Calculated with PBEsol in the unnamed plane-wave code, the change in volume per atom and density of states near the Fermi level of 18 point defects in crystals that contain tellurium are collected in the table below.

| crystal | crystal structure | defect | change in volume (%) | DOS within 0.4 eV of the Fermi level (states/eV per atom) |
|---|---|---|---|---|
| GaIn3Te4 | P-1 | Si-doped, cell of 32 atoms | -1.3 | 0.413 |
| ScTe | NiAs type | 5.56% S, +1% biaxial strain in the (0001) plane | -1.1 | 0.738 |
| Bi2TeO2 | I4/mmm | 25% Sb | -1.5 | 0.075 |
| GaCuTe2 | R3m | 25% P | -9.3 | 0.266 |
| Cu5Sn2Te7 | C2 | 10% In | 3.4 | 0.243 |
| SnSb2Te2S2 | R-3m | 25% Ag | -2.4 | 0.302 |
| Mg4CdTe4Se | R-3m | Bi-doped, cell of 30 atoms | 0.5 | 0.181 |
| Sn2TeS3 | Ima2 | 12.5% Bi | 1.2 | 0.229 |
| PtTeSe | Cm | Bi-doped, cell of 27 atoms | 1.0 | 0.353 |
| Re3SnTe4S4 | R3m | Bi-doped, cell of 48 atoms | 0.6 | 0.420 |
| ZrSn3Te8 | R-3m | 12.5% As | -2.6 | 0.605 |
| Re3MoTe4S4 | R3m | Al-doped, cell of 48 atoms | 1.4 | 0.329 |
| NiTe | NiAs type | Ga-doped, +0.5% biaxial strain in the (0001) plane, cell of 32 atoms | 1.0 | 0.617 |
| La2SbTe3 | P4/nmm | 8.33% P | -2.0 | 0.282 |
| PdTe | NiAs type | Bi-doped, cell of 32 atoms | 0.3 | 0.483 |
| Y4TeSe2 | R-3m | 12.5% P | -0.3 | 0.607 |
| GaInTe2 | Pm | 16.7% Cd | -0.7 | 0.394 |
| ZrTe | WC type | S-doped, cell of 36 atoms | -1.3 | 0.255 |

Across these crystals, density of states near the Fermi level shows no clear dependence on change in volume per atom.